We calculated the change in volume per atom, maximum gap near the Fermi level and distance to the site's neighbours of 12 point defects in crystals that contain aluminium with r2SCAN, using the unnamed plane-wave code. The table collects the results.

| crystal | crystal structure | defect | change in volume (%) | max. gap near the Fermi level (eV) | mean distance to neighbours (Å) |
|---|---|---|---|---|---|
| ScAlGa2O6 | R3 | Ge-doped, cell of 40 atoms | 2.20 | 3.934 | 2.027 |
| Sc7AlN8 | C2/m | S-doped, cell of 32 atoms | 3.25 | 0.504 | 2.410 |
| Al2CuAgTe4 | I-42m | Zn-doped, cell of 32 atoms | -0.29 | 1.050 | 2.652 |
| AlGa2InSb4 | Pmm2 | 6.25% Ge | -1.39 | 0.463 | 2.556 |
| ScAl2N3 | P6_3mc | 4.17% C | 0.61 | 1.802 | 2.046 |
| AlGa4P5 | Imm2 | 10% C | -4.74 | 1.776 | 2.020 |
| Al3Ga2Sb5 | C2 | Sn-doped, cell of 30 atoms | 2.42 | 1.027 | 2.855 |
| LuScAl2O6 | P-3m1 | N-doped, cell of 30 atoms | 0.74 | 3.914 | 1.869 |
| Al3As2P | P3m1 | Ge-doped, cell of 24 atoms | 1.40 | 1.440 | 2.458 |
| Al2Ga5Sb7 | Imm2 | In-doped, cell of 28 atoms | 1.42 | 0.712 | 2.802 |
| Al2O3 | R-3c | 2.38% Br | 4.20 | 6.444 | 2.288 |
| AlN | zinc blende | Se-doped, cell of 54 atoms | 3.02 | 3.503 | 2.267 |

Crystals with a larger maximum gap near the Fermi level mostly have a smaller distance to the site's neighbours. AlGa4P5 with 10% C and Al2O3 with 2.38% Br are one counterexample. The maximum gap near the Fermi level of Al2O3 with 2.38% Br (6.444 eV) is larger than that of AlGa4P5 with 10% C (1.776 eV), but the distance to the site's neighbours of Al2O3 with 2.38% Br (2.288 Å) is larger than that of AlGa4P5 with 10% C (2.020 Å). Mean maximum gap near the Fermi level: 4.764 eV for the 3 crystals that contain oxygen, 1.364 eV for all others. The maximum gap near the Fermi level ranges from 0.463 eV for AlGa2InSb4 with 6.25% Ge up to 6.444 eV for Al2O3 with 2.38% Br.